## Density, formation energy and volume per atom of crystals of space group R-3m

These 14 crystals of space group R-3m are listed with their density, formation energy and volume per atom, which we calculated with PET-OMat-S in UPET. Mean atomic mass is read off the composition, so it is not a result of the runs.

| crystal | density (g/cm³) | formation energy (eV/atom) | mean atomic mass (u) | volume per atom (Å³) |
|---|---|---|---|---|
| Ag3Au3Sn2 | 12.02 | -0.05 | 144.0 | 19.9 |
| Al2In2CoAu | 7.48 | -0.23 | 89.9 | 20.0 |
| Cu5Ir | 10.55 | 0.39 | 85.0 | 13.4 |
| TiMo | 7.33 | 0.18 | 71.9 | 16.3 |
| AlRu | 7.49 | -0.35 | 64.0 | 14.2 |
| MnZn3 | 7.26 | 0.07 | 62.8 | 14.4 |
| Mo2SiC | 7.45 | -0.11 | 58.0 | 12.9 |
| Nb2SiC | 6.51 | -0.41 | 56.5 | 14.4 |
| HfPbH6 | 8.99 | 0.12 | 49.0 | 9.0 |
| LaCeH4 | 5.46 | -0.59 | 47.2 | 14.3 |
| VMoC2 | 7.31 | -0.20 | 42.7 | 9.7 |
| ZrTiN2 | 6.36 | -1.75 | 41.8 | 10.9 |
| Ti5Al2C3 | 4.12 | -0.78 | 32.9 | 13.3 |
| MgAl | 2.19 | 0.04 | 25.6 | 19.4 |

A higher density usually comes with a higher mean atomic mass here, with some exceptions. Take HfPbH6 and TiMo: the density is higher for HfPbH6 (8.99 g/cm³ against 7.33 g/cm³), but the mean atomic mass is lower (49.0 u against 71.9 u). The volume per atom decides it here. For TiMo it is 16.3 Å³, for HfPbH6 only 9.0 Å³. Since density is the mean atomic mass divided by that volume, TiMo ends up less dense even though its atoms are heavier.